We calculated densities of states near the Fermi level for 13 crystals of three elements. The method was LDA. The program was SIESTA. The results are listed below. The mean atomic mass is not a result of the calculations. It follows from the formula.

```
crystal,structure,mean atomic mass (u),DOS within 0.2 eV of the Fermi level (states/eV per atom)
Al3AsN2,I-4m2,31,0.086
TiBrO,Pmmn,48,0.475
Ga3AsN2,I-4m2,52,0.093
Ni2SiGe,Pmc2_1,55,0.271
CuSn3O4,P4mm,60,0.347
Sc2Ni2Sn,P4/mbm,65,0.642
ScNbGa2,Pmmm,69,0.596
Sc3Ga3In2,P-6m2,72,0.847
Hf3Nb2N5,R-3m,79,0.327
Si3Ge2Sn5,R3m,82,0.086
PtWS4,P2/m,85,0.469
Cd4As2S,P3m1,90,0.094
Pt4Si3Ge,Pm,117,0.232
```

Compare TiBrO with PtWS4. Their densities of states near the Fermi level nearly match, at 0.475 states/eV per atom and 0.469 states/eV per atom. Their mean atomic masses do not, at 48 u and 85 u. The densities of states near the Fermi level and the mean atomic masses in this table are not clearly related. For the 3 crystals that contain scandium, the density of states near the Fermi level averages 0.695 states/eV per atom. For all others it averages 0.248 states/eV per atom.